Listed here are 12 point defects in crystals that contain germanium with their gap between filled and empty levels and maximum atomic spin moment, calculated with HSE06 in VASP. Structural relaxation had been done with PBEsol before these calculations.

| crystal | crystal structure | defect | gap between filled and empty levels (eV) | max. spin moment of an atom (μB) |
|---|---|---|---|---|
| Si2GeO6 | C2 | 25% Al | 0.000 | 0.25 |
| Si5GeN8 | I-4 | Ga-doped, cell of 28 atoms | 0.000 | 0.09 |
| Si3Ge | Pmn2_1 | Ge vacancy, +1.5% biaxial strain in the (001) plane, cell of 31 atoms | 0.000 | 0.00 |
| Si4GeSnN8 | Pm | Al-doped, cell of 28 atoms | 0.000 | 0.28 |
| SiGe3Sn2 | P3m1 | Sn vacancy (site 1 of 4), cell of 35 atoms | 0.000 | 0.00 |
| Ge | P6_3/mmc | Ge vacancy, cell of 35 atoms | 0.000 | 0.00 |
| GeSn3O8 | Immm | Sn vacancy (site 1 of 2), cell of 23 atoms | 0.416 | 0.59 |
| GeAsSe | – | As-on-Ge antisite (site 1 of 2), sheet, cell of 24 atoms | 0.583 | 0.12 |
| CrGeTe3 | – | Ga-doped, sheet, cell of 30 atoms | 0.982 | 3.29 |
| SiGe5N8 | I-4 | Ge vacancy (site 1 of 2), cell of 27 atoms | 1.468 | 0.57 |
| TiGeO4 | I4_1/a | Ge vacancy, cell of 23 atoms | 1.596 | 0.71 |
| SiGe3O8 | C2 | 12.5% Cl | 1.859 | 0.36 |

The gap between filled and empty levels tends to be larger in crystals whose maximum atomic spin moment is larger. The tendency does not hold for Ga-doped CrGeTe3 and SiGe3O8 with 12.5% Cl. Although the maximum atomic spin moment of Ga-doped CrGeTe3 is larger (3.29 μB against 0.36 μB), its gap between filled and empty levels is smaller (0.982 eV against 1.859 eV). Al-doped Si4GeSnN8 and the As-on-Ge antisite in GeAsSe likewise depart from the trend. Of the two, Al-doped Si4GeSnN8 has the larger maximum atomic spin moment (0.28 μB and 0.12 μB). The gap between filled and empty levels of Al-doped Si4GeSnN8 (0.000 eV) is nonetheless smaller than that of the As-on-Ge antisite in GeAsSe (0.583 eV).